## Reading a table of crystals of space group R32: effective electron mass and band gap

The effective electron mass and band gap of 7 crystals of space group R32 appear in the table that follows. They come from calculations with LDA, carried out in VASP. It should be borne in mind that the atomic positions and cell shapes come from a prior relaxation with PBEsol.

```
crystal     electron mass (mₑ)  band gap (eV)
BaZrAl2O6                 1.14          3.051
ScInO3                    0.35          2.857
LaLuSc2O6                 0.67          3.688
RbBe2BO3F2                0.54          5.802
ZnSnO3                    0.19          1.133
LaAl2BiO6                 0.32          2.635
CaZrAl2O6                 1.66          3.723
```

- At one end of the range of effective electron masses stands CaZrAl2O6, with 1.66 mₑ. At the other end is ZnSnO3, with 0.19 mₑ.
- The band gap and the effective electron mass broadly rise together: the crystals with a larger band gap are, for the most part, those with a larger effective electron mass.
- Compare RbBe2BO3F2 with BaZrAl2O6. The band gap of RbBe2BO3F2 is larger (5.802 eV against 3.051 eV), while its effective electron mass is smaller (0.54 mₑ against 1.14 mₑ).
- Compare LaLuSc2O6 and CaZrAl2O6. Their band gaps are nearly equal (3.688 eV and 3.723 eV), whereas the effective electron mass is 0.67 mₑ for the one and 1.66 mₑ for the other.
- Averaged over the 3 crystals that contain aluminium, the effective electron mass comes to 1.04 mₑ, compared with 0.44 mₑ for the rest.

Whether all of these crystals can actually be made is not something these calculations reveal, and some have so far existed only on paper.